# Surface energy and minimum direct gap for films with (11-20) faces

The table lists surface energy and minimum direct gap for 12 films with (11-20) faces. I calculated all values with PBEsol in VASP 6.6.1.

| crystal | crystal structure | film | surface energy (J/m²) | minimum direct gap (eV) |
|---|---|---|---|---|
| ZnSiO3(11-20) | R3m | 9.4 Å | -0.04 | 2.86 |
| YInTeSe(11-20) | R3m | 8.4 Å | 0.55 | 1.18 |
| LaMg2TaO6(11-20) | R-3 | 11.1 Å | 0.82 | 3.86 |
| MgZn3O4(11-20) | R3m | 6.4 Å | 1.14 | 1.67 |
| Zn2TeSe(11-20) | P3m1 | 4.1 Å | 0.26 | 2.73 |
| SrCdSnH2(11-20) | P3m1 | 14.2 Å | 0.60 | 0.66 |
| InCuSe2(11-20) | R3m | 8.2 Å | 0.34 | 0.33 |
| In2SbP(11-20) | R3m | 8.8 Å | 0.44 | 0.91 |
| GaInN2(11-20) | R3m | 8.4 Å | 1.44 | 0.66 |
| Al2Ga3P4N(11-20) | R3m | 3.7 Å | 0.56 | 2.29 |
| ScGaN2(11-20) | R3m | 5.0 Å | 1.59 | 1.38 |
| In5As3P2(11-20) | R3m | 4.2 Å | 0.48 | 1.68 |

Of all entries, LaMg2TaO6(11-20) has the largest minimum direct gap (3.86 eV) and InCuSe2(11-20) the smallest (0.33 eV). There is no obvious link between the surface energy and the minimum direct gap in these data. 3 crystals contain oxygen. Their minimum direct gap averages 2.80 eV, against 1.31 eV for the remaining ones.